Computed maximum atomic spin moment and gap between filled and empty levels of point defects in crystals that contain silicon

We run PBE calculations in VASP on 9 point defects in crystals that contain silicon and collect their maximum atomic spin moment and gap between filled and empty levels in the table below.

```
crystal    crystal structure                               defect  max. spin moment of an atom (μB)  gap between filled and empty levels (eV)
MgSiN2                Pna2_1         Mg vacancy, cell of 31 atoms                              0.29                                     0.000
Si2GeO6                   C2                              16.7% N                              0.57                                     0.771
Si2GeN4               P2_1/m                              6.25% C                              0.35                                     0.447
HfSiO4              I4_1/amd           As-doped, cell of 36 atoms                              0.36                                     0.519
LuYSi2O7                  C2                              4.76% N                              0.50                                     0.786
SnSiO4                  Cmmm         Si vacancy, cell of 23 atoms                              0.49                                     0.000
Mg2SiGeN4                 Pc  Mg-on-Ge antisite, cell of 32 atoms                              0.25                                     0.000
Si3SnO8                 Immm           Ag-doped, cell of 48 atoms                              0.38                                     0.230
CdSiN2                   R3m           Ag-doped, cell of 28 atoms                              0.16                                     0.000
```

- If we compare any two crystals, the one with the larger maximum atomic spin moment most often has the larger gap between filled and empty levels as well.
- The Si vacancy in SnSiO4 breaks this: its maximum atomic spin moment is 0.49 μB against 0.35 μB for Si2GeN4 with 6.25% C, so it has the larger maximum atomic spin moment, yet its gap between filled and empty levels of 0.000 eV is smaller than the 0.447 eV of Si2GeN4 with 6.25% C.
- We get a mean gap between filled and empty levels of 0.461 eV for the 5 crystals that contain oxygen and 0.112 eV for all the others.